Effective electron mass and density of crystals that contain oxygen, calculated values

The following table reports calculated effective electron mass and density for 9 crystals that contain oxygen. The calculations were made with revPBE, and GPAW was used throughout.

```
crystal,electron mass (mₑ),density (g/cm³)
ScBO3 (R-3c),1.636,3.29
TiSiO4 (Cmmm),0.831,4.05
NaCoO2 (R-3m),1.193,4.75
SrZrO3 (cubic perovskite),0.523,5.12
ScInO3 (R3c),0.399,5.41
BaZrO3 (cubic perovskite),0.513,5.99
Li2TaSbO6 (R3),0.667,6.24
BaHfAl2O6 (P4/mmm),0.575,7.05
LaAl2BiO6 (R32),0.343,7.26
```

The values of density lie between 3.29 g/cm³, found for ScBO3, and 7.26 g/cm³, found for LaAl2BiO6. The density generally decreases as the effective electron mass increases. Where the effective electron mass is larger, the density is for the most part lower. An exception is found in BaHfAl2O6 and ScInO3. The effective electron mass of BaHfAl2O6 is larger (0.575 mₑ against 0.399 mₑ), but its density, at 7.05 g/cm³, is higher than that of ScInO3, at 5.41 g/cm³.